# Effective electron mass and band gap of crystals of space group Fm-3m from calculation

The table lists the effective electron mass and band gap of 10 crystals of space group Fm-3m, calculated with PBEsol in Quantum ESPRESSO 7.5.

\begin{tabular}{lrr}
\hline
crystal & electron mass (mₑ) & band gap (eV) \\
\hline
Ba2LiReO6 & 0.9 & 1.9 \\
Mg2RuH6 & 0.7 & 3.0 \\
Tl3BiCl6 & 0.7 & 1.4 \\
Na3ScF6 & 0.6 & 5.7 \\
Rb2KInF6 & 0.6 & 5.4 \\
K2TeCl6 & 0.5 & 2.4 \\
SbF3 & 0.5 & 3.5 \\
RbKCd2F6 & 0.4 & 2.9 \\
Tl2SnCl6 & 0.4 & 2.3 \\
Na6AgAuO2 & 0.2 & 0.7 \\
\hline
\end{tabular}

The effective electron mass and the band gap show no clear relation in this set. Ba2LiReO6 has the largest effective electron mass in the table, and Na6AgAuO2 has the smallest effective electron mass.

Calculations with PBEsol usually underestimate band gaps relative to measurement. Calculations of this kind do not show whether all of these crystals can be made, and some exist only on paper.